### Crystals that contain zinc: density of states near the Fermi level and formation energy

Below are density of states near the Fermi level and formation energy of 13 crystals that contain zinc. All values were calculated with PBEsol using ABINIT.

| crystal | DOS within 0.2 eV of the Fermi level (states/eV per atom) | formation energy (eV/atom) |
|---|---|---|
| ZnAl (Cmmm) | 0.37 | 0.09 |
| TaZn3 (Cu3Au type) | 0.31 | -0.09 |
| ZnCu (P4/mmm) | 0.25 | -0.10 |
| ZnCu (CsCl type) | 0.25 | -0.10 |
| NbZn2 (cubic Laves) | 0.39 | -0.19 |
| ZnNiSb (half-Heusler) | 0.37 | -0.24 |
| ZnNi (P4/mmm) | 0.30 | -0.27 |
| ZrZn2 (cubic Laves) | 1.23 | -0.32 |
| LiYZnP2 (Pmmm) | 0.22 | -0.77 |
| ZnCuO2 (R-3m) | 0.56 | -0.84 |
| ZnCuO2 (P3m1) | 0.67 | -0.92 |
| ZnCuO2 (R3m) | 0.64 | -0.92 |
| ZnBe3TeO3 (Pm) | 0.08 | -1.70 |

Sorting by formation energy gives no recognizable pattern in density of states near the Fermi level. ZrZn2 has the highest density of states near the Fermi level in the table, 1.23 states/eV per atom, and ZnBe3TeO3 the lowest, 0.08 states/eV per atom.